For 12 crystals that contain lithium, we calculated volume per atom and density with PBE as implemented in VASP, and the results are collected below. Unlike the other columns, the mean atomic mass needs no calculation, since the formula fixes it.

```
crystal,mean atomic mass (u),volume per atom (Å³),density (g/cm³)
Li5Cl3 (P4/mmm),18,19.1,1.5
LiSn2 (P2/c),81,24.7,5.5
LiHgS (P4/nmm),80,20.3,6.5
CaLi3P (P6_3/mmc),18,20.7,1.5
LiBBr4 (P4/mmm),56,33.2,2.8
Li3B (P6_3/m),8,13.9,0.9
Li2Bi (P6/mmm),74,20.9,5.9
LiWS3 (P6/mmm),57,18.8,5.1
LiSi3N2 (P-6m2),20,13.8,2.4
Li3Si5P (P6/mmm),21,23.0,1.5
LiAs5 (P6_3/mcm),64,19.8,5.3
LiCl (Pm),21,17.1,2.1
```

At one end of the density range we find LiHgS with 6.5 g/cm³, and at the other end Li3B with 0.9 g/cm³. On the whole, the density follows the mean atomic mass: a crystal with a higher mean atomic mass usually has a higher density. Look at Li3Si5P and LiSi3N2 to see that the rule is not strict: Li3Si5P has a higher mean atomic mass (21 u against 20 u), but a lower density (1.5 g/cm³ against 2.4 g/cm³). Although the atoms of Li3Si5P are heavier than those of LiSi3N2, Li3Si5P is the less dense of the two. This comes down to volume per atom: 23.0 Å³ for Li3Si5P against 13.8 Å³ for LiSi3N2. Compare LiBBr4 and LiWS3: almost equal in mean atomic mass (56 u against 57 u), but well apart in density (2.8 g/cm³ against 5.1 g/cm³).

With PBE, volumes usually come out a little too large, so densities come out a little too low.